### Data set: density of states near the Fermi level and formation energy of crystals of space group R32

What follows is a table of density of states near the Fermi level and formation energy for 11 crystals of space group R32, computed with CP2K at the PBE level. The mean atomic mass listed here follows from the formula and is therefore independent of the calculations.

\begin{tabular}{lrrr}
\hline
crystal & DOS within 0.2 eV of the Fermi level (states/eV per atom) & mean atomic mass (u) & formation energy (eV/atom) \\
\hline
Zn5Sn & 0.26 & 74.3 & 0.10 \\
Si5Sn & 0.39 & 43.2 & 0.53 \\
In5Sn & 0.47 & 115.5 & 0.01 \\
Ge5Sn & 0.49 & 80.3 & 0.29 \\
Zr3Mo3Bi2 & 0.63 & 122.4 & 0.08 \\
Cr3Mo3Si2 & 0.66 & 62.5 & -0.25 \\
V3CN2 & 0.67 & 32.1 & -0.88 \\
Cr3Ga2Mo3 & 0.67 & 72.9 & -0.03 \\
IrRu5 & 0.86 & 116.3 & -0.04 \\
PtRu5 & 0.89 & 116.7 & 0.00 \\
Ta3Nb3Ge2 & 1.23 & 120.9 & -0.20 \\
\hline
\end{tabular}

As a rule, though not without exceptions, the crystals whose density of states near the Fermi level is higher are those whose formation energy is lower. One departure from this trend is PtRu5: its density of states near the Fermi level of 0.89 states/eV per atom is higher than that of Cr3Mo3Si2 (0.66 states/eV per atom), yet its formation energy, 0.00 eV/atom, is higher than the -0.25 eV/atom of Cr3Mo3Si2. A further exception is Ta3Nb3Ge2, which has a higher density of states near the Fermi level than V3CN2 (1.23 states/eV per atom against 0.67 states/eV per atom), yet its formation energy, at -0.20 eV/atom, is higher than that of V3CN2, which is -0.88 eV/atom. Although the density of states near the Fermi level of Cr3Mo3Si2 is close to that of V3CN2, at 0.66 states/eV per atom compared with 0.67 states/eV per atom, the two crystals have clearly different formation energies, -0.25 eV/atom for Cr3Mo3Si2 and -0.88 eV/atom for V3CN2.